**Computed density of states near the Fermi level and work function for films with (100) faces**

The table below lists the density of states near the Fermi level and work function of 14 films with (100) faces, as calculated with optB88-vdW in CP2K. Before the present calculations, PBEsol had been used to relax the crystal structures.

```
crystal,crystal structure,film,DOS within 0.2 eV of the Fermi level (states/eV per atom),work function (eV)
Ti5NbN6(100),C2/m,13.5 Å,0.401,3.57
Ti2CN(100),Pmmn,4.5 Å,0.449,3.98
TiGe2(100),Fddd,6.3 Å,0.857,4.23
ScSi(100),Cmcm,7.9 Å,0.956,4.24
Hf2Ge3Pb(100),–,"8 Å, Pb at the surface",0.571,4.38
TiSi2(100),Cmcm,3.5 Å,1.154,4.50
WMoSi4(100),C2/m,15.6 Å,0.273,4.62
HfGe2(100),–,"8 Å, Ge at the surface",0.680,4.71
Hf2SiGe3(100),–,"8 Å, Si at the surface",0.704,4.73
RhGe(100),Pnma,11.3 Å,0.592,4.75
TaNbAsP(100),Imm2,6.7 Å,0.493,5.00
PtSi(100),Pnma,8.4 Å,0.329,5.15
Pt2SiGe(100),Pmma,4.9 Å,0.177,5.15
CuSe2(100),Pnnm,5.0 Å,0.593,5.23
```

The highest density of states near the Fermi level in the table belongs to TiSi2(100) (1.154 states/eV per atom), the lowest to Pt2SiGe(100) (0.177 states/eV per atom). A comparison of density of states near the Fermi level and work function across the table reveals no clear trend.